## Results for crystals of four elements, mean nearest-neighbour distance and band gap

For 10 crystals of four elements I computed the mean nearest-neighbour distance and band gap with PW91 in SIESTA, and the results are collected in the table below. The mean atomic mass given in the table is derived from the formula alone.

| crystal | structure | mean atomic mass (u) | mean nearest-neighbour distance (Å) | band gap (eV) |
|---|---|---|---|---|
| Li2TiWO6 | R3 | 34.2 | 1.9083 | 3.55 |
| Mg6ZnCdO8 | Cm | 28.2 | 2.0123 | 2.09 |
| LaCuNCl | R3m | 63.0 | 2.0694 | 2.10 |
| BaSrTi2O6 | Imm2 | 41.7 | 2.0707 | 2.08 |
| SrCaZr2O6 | P4/mmm | 40.6 | 2.2482 | 3.21 |
| Ba3Hf2SnO9 | P-3m1 | 68.8 | 2.2675 | 3.87 |
| Hf2TaC2N | P-3m1 | 96.0 | 2.2695 | 0.00 |
| Na2Mg2SeC | Pmm2 | 30.9 | 2.4857 | 0.00 |
| ZrHfPtP | P2_1/m | 123.9 | 2.6231 | 0.00 |
| LaZrCoAu | Amm2 | 121.5 | 2.6809 | 0.00 |

There is a general tendency for the band gap to be smaller where the mean nearest-neighbour distance is larger, with some exceptions. The trend breaks for Ba3Hf2SnO9 relative to Mg6ZnCdO8, where a larger mean nearest-neighbour distance (2.2675 Å rather than 2.0123 Å) comes with a band gap that is larger, namely 3.87 eV rather than 2.09 eV.

Calculations like these do not tell us whether all of these crystals can actually be made, and some of them exist only on paper.